The following table contains calculated values of density, maximum zone-centre phonon frequency without LO shift and minimum optical phonon frequency for 9 crystals that contain strontium. The calculations were carried out in the unnamed code with HSE06.

<table>
<tr><th>crystal</th><th>structure</th><th>density (g/cm³)</th><th>max. phonon at Γ, no LO shift (cm⁻¹)</th><th>min. optical phonon at Γ (cm⁻¹)</th></tr>
<tr><td>Sr2NiCuSb2</td><td>P-6m2</td><td>5.79</td><td>205.41</td><td>61</td></tr>
<tr><td>SrNiGe3</td><td>I4mm</td><td>6.40</td><td>234.33</td><td>109</td></tr>
<tr><td>Sr2NiCuP2</td><td>P-6m2</td><td>4.89</td><td>287.90</td><td>94</td></tr>
<tr><td>SrRhGe3</td><td>I4mm</td><td>6.78</td><td>240.49</td><td>104</td></tr>
<tr><td>BaSr3O4</td><td>Pm-3m</td><td>5.29</td><td>302.97</td><td>91</td></tr>
<tr><td>Sr2CaRuO6</td><td>I4/m</td><td>5.08</td><td>780.13</td><td>−48</td></tr>
<tr><td>Sr6SiGeO2</td><td>P4/mmm</td><td>4.27</td><td>384.44</td><td>56</td></tr>
<tr><td>SrGa2Pt3</td><td>P6/mmm</td><td>12.21</td><td>238.90</td><td>48</td></tr>
<tr><td>KSrTi2O6</td><td>P4/mmm</td><td>4.44</td><td>738.82</td><td>−90</td></tr>
</table>

In general, the density tends to be lower where the maximum zone-centre phonon frequency without LO shift is higher. This is a tendency, not a strict rule. The trend does not hold everywhere. Compared with Sr2NiCuSb2, SrRhGe3 has a higher maximum zone-centre phonon frequency without LO shift (240.49 cm⁻¹ against 205.41 cm⁻¹), but its density is higher (6.78 g/cm³ against 5.79 g/cm³). SrRhGe3 and SrGa2Pt3 have nearly the same maximum zone-centre phonon frequency without LO shift, 240.49 cm⁻¹ and 238.90 cm⁻¹, but clearly different values of density: 6.78 g/cm³ for SrRhGe3 and 12.21 g/cm³ for SrGa2Pt3. By convention, imaginary phonon frequencies are listed here as negative numbers. If one of them appears, it is concluded that the structure is not stable in the form given.